## Data on crystals of two elements: elastic constant C44, shear modulus, transverse speed of sound and mean nearest-neighbour distance

Each of the 8 crystals of two elements below appears with its elastic constant C44, shear modulus, transverse speed of sound and mean nearest-neighbour distance, computed with SevenNet-0 in SevenNet.

| crystal | C44 (GPa) | shear modulus (GPa) | transverse speed of sound (km/s) | mean nearest-neighbour distance (Å) |
|---|---|---|---|---|
| Be2Ge (antifluorite) | 22.1 | 19 | 2.229 | 2.3571 |
| LuIr (CsCl type) | 43.3 | 31 | 1.391 | 2.9056 |
| HfO2 (rutile) | 91.0 | 94 | 3.197 | 2.0970 |
| CdS (wurtzite) | 11.6 | 14 | 1.720 | 2.5733 |
| BaS (rock salt) | 17.2 | 21 | 2.262 | 3.2308 |
| GeO2 (P3_221) | 32.3 | 26 | 2.524 | 1.7644 |
| CoS (rock salt) | 17.9 | 39 | 2.579 | 2.3390 |
| BaSe (rock salt) | 15.4 | 20 | 2.020 | 3.3271 |

Crystals with a higher elastic constant C44 mostly have a higher shear modulus as well. This does not hold for Be2Ge and BaS. The elastic constant C44 of Be2Ge is higher (22.1 GPa against 17.2 GPa), while its shear modulus is lower (19 GPa against 21 GPa). A further exception is found for GeO2 and CoS: GeO2 has the higher elastic constant C44 (32.3 GPa against 17.9 GPa), yet its shear modulus is lower, at 26 GPa compared with 39 GPa for CoS. Among these crystals, the highest shear modulus belongs to HfO2, at 94 GPa, and the lowest to CdS, at 14 GPa.